This table gives calculated volume per atom, density and formation energy for 16 crystals of four elements. The method is PBEsol, and the program is Quantum ESPRESSO. The column of mean atomic masses is derived from the formulas rather than computed.

```json
[
  {"crystal": "CsRb2ScF6 (I4/m)", "volume per atom (Å³)": 20.184, "density (g/cm³)": 3.81, "mean atomic mass (u)": 46, "formation energy (eV/atom)": -3.2868},
  {"crystal": "KLaTi2O6 (Amm2)", "volume per atom (Å³)": 11.739, "density (g/cm³)": 5.23, "mean atomic mass (u)": 37, "formation energy (eV/atom)": -3.1716},
  {"crystal": "RbLaTiO4 (I4mm)", "volume per atom (Å³)": 16.159, "density (g/cm³)": 4.94, "mean atomic mass (u)": 48, "formation energy (eV/atom)": -2.9447},
  {"crystal": "KLiTa2O6 (Cmmm)", "volume per atom (Å³)": 12.301, "density (g/cm³)": 6.80, "mean atomic mass (u)": 50, "formation energy (eV/atom)": -2.6885},
  {"crystal": "V2MnNiO7 (C2)", "volume per atom (Å³)": 11.668, "density (g/cm³)": 4.24, "mean atomic mass (u)": 30, "formation energy (eV/atom)": -1.9242},
  {"crystal": "RhWMo2O8 (Cmm2)", "volume per atom (Å³)": 10.909, "density (g/cm³)": 7.70, "mean atomic mass (u)": 51, "formation energy (eV/atom)": -1.7542},
  {"crystal": "Hf4Nb2C3N3 (Pm)", "volume per atom (Å³)": 11.451, "density (g/cm³)": 11.82, "mean atomic mass (u)": 81, "formation energy (eV/atom)": -1.3844},
  {"crystal": "YScBN3 (I4mm)", "volume per atom (Å³)": 11.681, "density (g/cm³)": 4.42, "mean atomic mass (u)": 31, "formation energy (eV/atom)": -0.8157},
  {"crystal": "Sr4CoCuN4 (C2/m)", "volume per atom (Å³)": 17.643, "density (g/cm³)": 4.98, "mean atomic mass (u)": 53, "formation energy (eV/atom)": -0.5840},
  {"crystal": "ScGaIn2N4 (P-42m)", "volume per atom (Å³)": 13.996, "density (g/cm³)": 5.94, "mean atomic mass (u)": 50, "formation energy (eV/atom)": -0.5597},
  {"crystal": "GaIn3As3P (Pmm2)", "volume per atom (Å³)": 26.079, "density (g/cm³)": 5.33, "mean atomic mass (u)": 84, "formation energy (eV/atom)": -0.2175},
  {"crystal": "Fe2CoNi3Pt2 (Pmm2)", "volume per atom (Å³)": 11.918, "density (g/cm³)": 12.83, "mean atomic mass (u)": 92, "formation energy (eV/atom)": -0.1388},
  {"crystal": "GaIn4Sb3As2 (Imm2)", "volume per atom (Å³)": 30.588, "density (g/cm³)": 5.67, "mean atomic mass (u)": 104, "formation energy (eV/atom)": -0.1198},
  {"crystal": "AlGa3In2Sb6 (P3m1)", "volume per atom (Å³)": 30.621, "density (g/cm³)": 5.41, "mean atomic mass (u)": 100, "formation energy (eV/atom)": -0.0716},
  {"crystal": "AlSb2P2N (P3m1)", "volume per atom (Å³)": 20.904, "density (g/cm³)": 4.59, "mean atomic mass (u)": 58, "formation energy (eV/atom)": 0.2129},
  {"crystal": "Ta3GeSnC3 (R3m)", "volume per atom (Å³)": 16.010, "density (g/cm³)": 9.99, "mean atomic mass (u)": 96, "formation energy (eV/atom)": 0.4067}
]
```

The highest formation energy belongs to Ta3GeSnC3 (0.4067 eV/atom), the lowest formation energy to CsRb2ScF6 (-3.2868 eV/atom). As a rule, though not without exceptions, a higher mean atomic mass goes with a higher formation energy in this table. Compare KLiTa2O6 with YScBN3: a higher mean atomic mass for KLiTa2O6 (50 u against 31 u) comes with a lower formation energy (-2.6885 eV/atom against -0.8157 eV/atom). A mean formation energy of -2.4966 eV/atom holds for the 5 crystals that contain oxygen, against -0.5962 eV/atom for the rest.